The mean nearest-neighbour distance, density and formation energy of crystals that contain ruthenium

The table lists the mean nearest-neighbour distance, density and formation energy of 8 crystals that contain ruthenium, calculated with PBEsol in VASP. The mean atomic mass is given by the composition alone and requires no calculation of the crystal. These calculations do not show whether every crystal listed can actually be made. Some are known only on paper.

| crystal | structure | mean nearest-neighbour distance (Å) | mean atomic mass (u) | density (g/cm³) | formation energy (eV/atom) |
|---|---|---|---|---|---|
| FeRuSi4 | R-3m | 2.32 | 45 | 5.446 | -0.3659 |
| Cr2FeRuN | P4/mmm | 2.01 | 55 | 8.778 | -0.1980 |
| Ni5Ru3Si2Ge2 | P3m1 | 2.40 | 67 | 9.284 | -0.3635 |
| Al7NiPt2Ru4 | P4mm | 2.55 | 74 | 9.323 | -0.7825 |
| Ir2RuWO8 | Cmm2 | 1.95 | 66 | 10.238 | -1.2448 |
| IrRuO4 | P2_1/c | 1.97 | 60 | 10.421 | -0.9772 |
| Co2NiRu3 | Cmmm | 2.54 | 80 | 11.234 | 0.1599 |
| IrRu3 | Pmm2 | 2.64 | 124 | 15.238 | -0.0457 |

The mean nearest-neighbour distance is largest for IrRu3, with 2.64 Å, and smallest for Ir2RuWO8, with 1.95 Å. Where the mean atomic mass is higher, the mean nearest-neighbour distance is usually larger too. Take Ir2RuWO8 and FeRuSi4. The mean atomic mass of Ir2RuWO8 is higher, 66 u against 45 u, but its mean nearest-neighbour distance, 1.95 Å, is smaller than that of FeRuSi4, 2.32 Å.